For this entry we calculated the volume per atom and band gap of 6 crystals of space group C2/m that contain nitrogen, using PBE as implemented in the unnamed plane-wave code.

| crystal | volume per atom (Å³) | band gap (eV) |
|---|---|---|
| Y2Sc2InN5 | 13.13 | 0.8 |
| Hf5Nb2N7 | 11.54 | 0.0 |
| HfTa5N6 | 10.97 | 0.0 |
| Li2Pd2PtSN8 | 10.94 | 0.0 |
| Hf2Ru5N7 | 10.34 | 0.0 |
| ScAl3Ga2N6 | 9.40 | 2.8 |

Knowing the band gap of a crystal here does not tell you much about its volume per atom. The volume per atom ranges from 9.40 Å³ for ScAl3Ga2N6 up to 13.13 Å³ for Y2Sc2InN5.